Table of mean nearest-neighbour distance and maximum zone-centre phonon frequency without LO shift for crystals of space group P4/nmm that contain oxygen

We calculated the mean nearest-neighbour distance and maximum zone-centre phonon frequency without LO shift of 7 crystals of space group P4/nmm that contain oxygen with LDA. The calculations were run in CP2K, and the results are collected in the table below.

| crystal | mean nearest-neighbour distance (Å) | max. phonon at Γ, no LO shift (cm⁻¹) |
|---|---|---|
| GeO | 2.0429 | 511.8 |
| ZnSnO2 | 2.0449 | 555.1 |
| GeSnO2 | 2.1261 | 549.6 |
| SnO | 2.2075 | 473.2 |
| P2Se2O | 2.2286 | 470.4 |
| CuBiSeO | 2.3963 | 430.6 |
| Sb2Se2O | 2.5042 | 416.3 |

Broadly, the maximum zone-centre phonon frequency without LO shift moves against the mean nearest-neighbour distance: a larger mean nearest-neighbour distance mostly goes with a lower maximum zone-centre phonon frequency without LO shift. One exception is ZnSnO2. Its mean nearest-neighbour distance is larger than that of GeO (2.0449 Å against 2.0429 Å), yet its maximum zone-centre phonon frequency without LO shift is higher (555.1 cm⁻¹ against 511.8 cm⁻¹). Among these crystals the mean nearest-neighbour distance is largest for Sb2Se2O and smallest for GeO, with values of 2.5042 Å and 2.0429 Å.